Ionisation energy, minimum direct gap and electron affinity of films with (111) faces

Listed here are 8 films with (111) faces together with their ionisation energy, minimum direct gap and electron affinity. The values come from HSE06@PBE calculations run in GPAW. All geometries had been relaxed with PBEsol prior to the calculations reported here.

```
crystal,crystal structure,film,ionisation energy (eV),minimum direct gap (eV),electron affinity (eV)
Cs2HfCl6(111),Fm-3m,5.9 Å,7.83,5.927,1.9
Si(111),diamond,"18.8 Å, H-capped",5.04,2.352,3.6
PbF2(111),fluorite,13.6 Å,7.59,5.718,2.0
Na3AgO2(111),–,"13 Å, Ag at the surface",5.58,1.530,4.0
Rb2Se(111),antifluorite,4.6 Å,3.63,2.686,1.2
KNa3O2(111),–,"13 Å, K at the surface",2.93,1.816,1.1
Mg2OsH6(111),Fm-3m,7.6 Å,5.94,4.454,1.5
Cs2SnBr6(111),Fm-3m,6.2 Å,7.13,2.892,4.2
```

In most cases, a crystal whose minimum direct gap is larger also has a higher ionisation energy. The trend does not hold for Rb2Se(111) and Na3AgO2(111). Although Rb2Se(111) has a larger minimum direct gap (2.686 eV versus 1.530 eV), its ionisation energy is lower, at 3.63 eV compared with 5.58 eV.